The table lists the distance to the site's neighbours and maximum gap near the Fermi level of 13 point defects in crystals that contain potassium. We calculate all values with PBEsol in VASP 6.6.1.

```
crystal      crystal structure                                                               defect  mean distance to neighbours (Å)  max. gap near the Fermi level (eV)
CsKSI3Br3                  R3m                                           Rb-doped, cell of 36 atoms                            3.786                                0.63
K4HgP2                    R-3m                                           Rb-doped, cell of 28 atoms                            3.660                                0.97
K3Au3Sb2                  R-3m                                           Sr-doped, cell of 32 atoms                            3.601                                0.81
KMgP                      Cmme  Ba-doped, −4.5% biaxial strain in the (110) plane, cell of 24 atoms                            3.500                                1.51
KI                   rock salt                                           Pb-doped, cell of 32 atoms                            3.464                                3.50
K2PtCl6                  Fm-3m                                           Sr-doped, cell of 36 atoms                            3.276                                1.55
K4Na4AsPCl2                 Pm                                           Se-doped, cell of 24 atoms                            3.229                                0.21
K3Nb3B2O12                P31m                                           Cs-doped, cell of 40 atoms                            3.126                                2.43
K3SbO4                    P2/c                                           Cs-doped, cell of 32 atoms                            2.852                                1.82
KLaTi2O6                P4/mmm                                           Ba-doped, cell of 40 atoms                            2.760                                1.90
KBrO4                   I4_1/a                                           Na-doped, cell of 24 atoms                            2.745                                3.01
K2TaNbO6                P4/mmm                                            N-doped, cell of 30 atoms                            2.011                                0.63
KNbO3                     Amm2                         25% W, −1% biaxial strain in the (100) plane                            1.947                                1.46
```

The distance to the site's neighbours ranges from 1.947 Å for KNbO3 with 25% W to 3.786 Å for Rb-doped CsKSI3Br3. No systematic connection between distance to the site's neighbours and maximum gap near the Fermi level appears in these data. The 6 crystals that contain oxygen have a mean distance to the site's neighbours of 2.574 Å, and the remaining ones a mean distance to the site's neighbours of 3.502 Å. Sr-doped K2PtCl6 and Se-doped K4Na4AsPCl2 have nearly the same distance to the site's neighbours (3.276 Å and 3.229 Å) but clearly different maximum gap near the Fermi level (1.55 eV and 0.21 eV).